**Computed volume per atom, density and band gap across crystals that contain sodium**

Below are the volume per atom, density and band gap for 8 crystals that contain sodium, calculated with r2SCAN as implemented in VASP. The mean atomic mass in the table is not a calculated result but follows directly from the formula.

| crystal | structure | volume per atom (Å³) | mean atomic mass (u) | density (g/cm³) | band gap (eV) |
|---|---|---|---|---|---|
| NaMgI3 | cubic perovskite | 38.8 | 85.6 | 3.665 | 1.8 |
| NaLa | WC type | 36.5 | 81.0 | 3.682 | 0.0 |
| NaCdCl3 | cubic perovskite | 27.6 | 48.4 | 2.909 | 2.6 |
| NaCl | P6_3/mmc | 26.7 | 29.2 | 1.820 | 5.5 |
| Na2GaCd | P6_3/mmc | 24.8 | 57.0 | 3.815 | 0.0 |
| NaCl | CsCl type | 20.5 | 29.2 | 2.366 | 5.0 |
| NaFe2P2 | P-3m1 | 15.7 | 39.3 | 4.172 | 0.0 |
| NaH | I4/mmm | 13.8 | 12.0 | 1.447 | 4.4 |

As a rough rule in this table, the density is lower for crystals whose band gap is larger, although not every pair follows it. This does not hold for NaCl (P6_3/mmc) and NaH: the band gap of NaCl (P6_3/mmc) is larger (5.5 eV compared with 4.4 eV), but its density is higher, 1.820 g/cm³ against 1.447 g/cm³.